## Mean nearest-neighbour distance and maximum atomic spin moment of crystals of three elements

Using Quantum ESPRESSO 7.5 with PBE, we computed the mean nearest-neighbour distance and maximum atomic spin moment of 7 crystals of three elements, and the table reports the results. The mean atomic mass needs no calculation, since it follows from the chemical formula alone.

```json
[
  {"crystal": "FeNiSn2 (P6/mmm)", "mean nearest-neighbour distance (Å)": 2.654, "max. spin moment of an atom (μB)": 2.2, "mean atomic mass (u)": 87.99},
  {"crystal": "AlCoIr2 (P-3m1)", "mean nearest-neighbour distance (Å)": 2.600, "max. spin moment of an atom (μB)": 1.9, "mean atomic mass (u)": 117.59},
  {"crystal": "Co3NiCu2 (C2/m)", "mean nearest-neighbour distance (Å)": 2.482, "max. spin moment of an atom (μB)": 1.7, "mean atomic mass (u)": 60.43},
  {"crystal": "CoNiCu2 (Cmmm)", "mean nearest-neighbour distance (Å)": 2.482, "max. spin moment of an atom (μB)": 1.7, "mean atomic mass (u)": 61.18},
  {"crystal": "MnFe3Co2 (Cmmm)", "mean nearest-neighbour distance (Å)": 2.458, "max. spin moment of an atom (μB)": 2.7, "mean atomic mass (u)": 56.72},
  {"crystal": "ZnFeO2 (P4/mmm)", "mean nearest-neighbour distance (Å)": 2.027, "max. spin moment of an atom (μB)": 2.7, "mean atomic mass (u)": 38.31},
  {"crystal": "NiWO4 (P2/c)", "mean nearest-neighbour distance (Å)": 1.897, "max. spin moment of an atom (μB)": 1.5, "mean atomic mass (u)": 51.09}
]
```

- The largest mean nearest-neighbour distance in the table belongs to FeNiSn2 (2.654 Å), and the smallest to NiWO4 (1.897 Å).
- A larger mean nearest-neighbour distance is mostly accompanied by a higher mean atomic mass in this set, though not in every case.
- FeNiSn2 runs against this trend. Its mean nearest-neighbour distance is larger than that of AlCoIr2 (2.654 Å against 2.600 Å), yet its mean atomic mass is lower (87.99 u against 117.59 u).